## Crystals of space group P3m1: calculated c-axis thermal expansion coefficient at 300 K and elastic constant C13

Collected here are the c-axis thermal expansion coefficient at 300 K and elastic constant C13 of 12 crystals of space group P3m1. None of the values is taken from experiment, since each was obtained in a PBEsol calculation with VASP.

| crystal | c-axis thermal expansion coefficient at 300 K (×10⁻⁶/K) | C13 (GPa) |
|---|---|---|
| BaGaGeH | 19 | 27.16 |
| Al2BP3 | 0 | 54.51 |
| MgZn2TeS2 | 5 | 36.61 |
| In2SbAs | 4 | 26.48 |
| SrAlSiH | 25 | 25.25 |
| Ga2BSb3 | 6 | 31.74 |
| In3AsP2 | 5 | 35.62 |
| ZnBeS2 | 5 | 46.02 |
| GaInP2 | 4 | 37.05 |
| Ga3SbP2 | 5 | 34.05 |
| Zn2CdS3 | 4 | 46.94 |
| Al2GaAs2P | 4 | 38.83 |

On the whole, the c-axis thermal expansion coefficient at 300 K is smaller where the elastic constant C13 is higher, even if not every pair of crystals follows this pattern. An exception to the trend appears when MgZn2TeS2 is compared with In2SbAs. The elastic constant C13 of MgZn2TeS2, 36.61 GPa, is higher than that of In2SbAs, 26.48 GPa, and still its c-axis thermal expansion coefficient at 300 K is larger, 5 ×10⁻⁶/K against 4 ×10⁻⁶/K. The same kind of deviation also occurs for ZnBeS2 relative to GaInP2, where a higher elastic constant C13 (46.02 GPa versus 37.05 GPa) is accompanied by a c-axis thermal expansion coefficient at 300 K that is larger (5 ×10⁻⁶/K versus 4 ×10⁻⁶/K). Splitting the table into the 3 crystals that contain sulfur and the rest, we obtain mean elastic constant C13 values of 43.19 GPa and 34.52 GPa, respectively. At the upper end of the elastic constant C13 values stands Al2BP3 with 54.51 GPa, and at the lower end stands SrAlSiH with 25.25 GPa.